## Computed formation energy, volume per atom and density of states near the Fermi level for a set of crystals of space group Immm

In what follows, 14 crystals of space group Immm are compared by their formation energy, volume per atom and density of states near the Fermi level, all calculated with PBEsol in VASP 6.6.1.

```
crystal     formation energy (eV/atom)  volume per atom (Å³)  DOS within 0.2 eV of the Fermi level (states/eV per atom)
NiCu2                             0.02                 10.96                                                       0.56
Mn3P4                            -0.03                 12.39                                                       0.59
HgPb2Se3                         -0.37                 26.56                                                       0.18
MgHg2TeSe2                       -0.37                 23.80                                                       0.37
Pt2Mo                            -0.40                 14.86                                                       0.60
CoPt2Si6                         -0.56                 14.67                                                       0.16
Ta3Nb2C5                         -0.66                 10.98                                                       0.33
Ta2NbC3                          -0.66                 10.98                                                       0.31
ZnNi4O5                          -0.71                  8.98                                                       0.61
TiNb2C3                          -0.77                 10.66                                                       0.33
Hf3Ti2C5                         -0.94                 11.34                                                       0.15
Ti2WN3                           -1.36                  9.51                                                       0.44
HfTi2V2N5                        -1.62                  9.46                                                       0.63
Ti4TaN5                          -1.80                  9.57                                                       0.43
```

Crystals with a higher formation energy mostly have a larger volume per atom as well. An exception appears with NiCu2 and CoPt2Si6. Although NiCu2 has the higher formation energy (0.02 eV/atom against -0.56 eV/atom), its volume per atom of 10.96 Å³ is smaller than the 14.67 Å³ of CoPt2Si6. The 3 crystals that contain nitrogen have a mean formation energy of -1.59 eV/atom, the others one of -0.50 eV/atom.